Calculated surface energy, mean nearest-neighbour distance and ionisation energy of films that contain oxygen

Listed below are 8 films that contain oxygen with their surface energy, mean nearest-neighbour distance and ionisation energy. All values were computed with PBE+D3 using CP2K.

```
crystal,crystal structure,film,surface energy (J/m²),mean nearest-neighbour distance (Å),ionisation energy (eV)
GeO2(001),P4_12_12,7.2 Å,1.492,1.7280,7.924
BAsO4(100),I-4,9.0 Å,1.460,1.5221,8.495
ZnCd3O4(010),C2/m,4.9 Å,1.253,2.0501,4.925
Al2O3(100),C2/m,11.6 Å,0.927,1.7948,6.930
Bi2SO2(100),I4/mmm,7.6 Å,0.716,2.3314,5.067
CuBiTeO(100),P4/nmm,8.0 Å,0.588,2.3641,3.829
Cd2As2O7(110),C2/m,16.7 Å,0.567,1.8148,7.159
TeO2(001),P4_32_12,7.4 Å,0.424,1.9671,6.684
```

A larger mean nearest-neighbour distance generally goes with a lower ionisation energy. Compare Bi2SO2(100) and ZnCd3O4(010). The mean nearest-neighbour distance is larger for Bi2SO2(100) (2.3314 Å) than for ZnCd3O4(010) (2.0501 Å), while the ionisation energy is higher for Bi2SO2(100) (5.067 eV) than for ZnCd3O4(010) (4.925 eV).